Densities of states near the Fermi level, computed for crystals that contain nitrogen

The following table gives densities of states near the Fermi level for 9 crystals that contain nitrogen, as calculated by VASP 6.6.1 at the TPSS level. Input structures: relaxed with PBEsol. Mean atomic mass is derived from the formula, not from the calculations.

| crystal | mean atomic mass (u) | DOS within 0.2 eV of the Fermi level (states/eV per atom) |
|---|---|---|
| Lu3InN (Pm-3m) | 131 | 0.353 |
| La3InN (Pm-3m) | 109 | 0.507 |
| TaN (P-62m) | 97 | 0.093 |
| GaInSbN (Pmm2) | 80 | 0.276 |
| Hf2V2N3 (R3m) | 72 | 0.399 |
| Zr2TaC2N (P3m1) | 67 | 0.298 |
| MoN (P-62m) | 55 | 0.815 |
| Zr4TiN5 (R-3m) | 48 | 0.343 |
| Ti2MoN3 (P-3m1) | 39 | 0.494 |

The largest value of density of states near the Fermi level belongs to MoN (0.815 states/eV per atom), the smallest to TaN (0.093 states/eV per atom). The values of density of states near the Fermi level give no clear indication of mean atomic mass here.